## Results for point defects in crystals that contain iron: maximum atomic spin moment, distance to the site's neighbours and density of states near the Fermi level

This table gives calculated values of the maximum atomic spin moment, distance to the site's neighbours and density of states near the Fermi level for 14 point defects in crystals that contain iron. All calculations were carried out with PBE in VASP 6.6.1.

| crystal | crystal structure | defect | max. spin moment of an atom (μB) | mean distance to neighbours (Å) | DOS within 0.4 eV of the Fermi level (states/eV per atom) |
|---|---|---|---|---|---|
| FeI2 | – | 8.33% Ga, sheet | 3.4 | 2.860 | 0.87 |
| FeAuPd6 | P4/mmm | Zn-doped, cell of 32 atoms | 3.3 | 2.788 | 0.94 |
| Fe2Pd3Pt3 | P4mm | 12.5% Cu | 3.3 | 2.770 | 1.01 |
| FePd3 | Cu3Au type | 12.5% Mn | 3.9 | 2.769 | 0.97 |
| FeNiPt2 | P4/mmm | 12.5% Mn | 3.7 | 2.710 | 0.90 |
| Fe3Ni2 | P4/mmm | 12.5% Pt | 2.7 | 2.592 | 0.83 |
| FeNi | P4mm | 25% Al | 2.7 | 2.544 | 0.83 |
| Fe2Co3Ni3 | Pmmm | 16.7% Mn | 3.0 | 2.542 | 0.98 |
| Fe5Co | P-3m1 | 20% Cu, −0.8% biaxial strain in the (0001) plane | 2.3 | 2.530 | 1.17 |
| FeNi3 | Cu3Au type | Cu-doped, cell of 32 atoms | 2.9 | 2.522 | 0.88 |
| Fe4Co3Ni | Im-3m | Zn-doped, cell of 32 atoms | 2.7 | 2.497 | 0.91 |
| Fe | bcc | 3.12% Li | 2.2 | 2.457 | 0.95 |
| SrFeO2 | P4/mmm | 25% P | 2.5 | 2.250 | 0.53 |
| Fe3N | P6_322 | S-doped, cell of 24 atoms | 2.1 | 2.145 | 0.91 |

At the top of the range for maximum atomic spin moment is FePd3 with 12.5% Mn, with 3.9 μB. At the bottom is S-doped Fe3N, with 2.1 μB. The distance to the site's neighbours and the maximum atomic spin moment broadly move together. A crystal with a larger distance to the site's neighbours will usually have a larger maximum atomic spin moment, though not always. Zn-doped FeAuPd6 and FeNiPt2 with 12.5% Mn go against this tendency. The distance to the site's neighbours is larger for Zn-doped FeAuPd6 (2.788 Å) than for FeNiPt2 with 12.5% Mn (2.710 Å), whereas the maximum atomic spin moment of Zn-doped FeAuPd6, 3.3 μB, is smaller than that of FeNiPt2 with 12.5% Mn, 3.7 μB. The mean maximum atomic spin moment is 3.5 μB among the 3 crystals that contain palladium and 2.7 μB among the remainder.